A table of crystals of two elements with their band gap and net spin moment per atom

The following table collects the band gap and net spin moment per atom for 6 crystals of two elements. Every entry comes from a calculation with LDA in CP2K. Keep in mind that the geometries come from an earlier relaxation with r2SCAN+rVV10.

```
crystal       band gap (eV)  net moment per atom (μB)
MnBr2 (R-3m)           1.83                       0.0
CrCl3 (R-3)            1.41                       0.8
FeCl3 (R-3)            0.33                       1.2
TiCl3 (R-3)            0.00                       0.2
MoSe2 (Pa-3)           0.00                       0.0
MnCl3 (R-3)            0.00                       1.0
```

If we sort the crystals by band gap, the net spin moment per atom values come out in no recognisable order.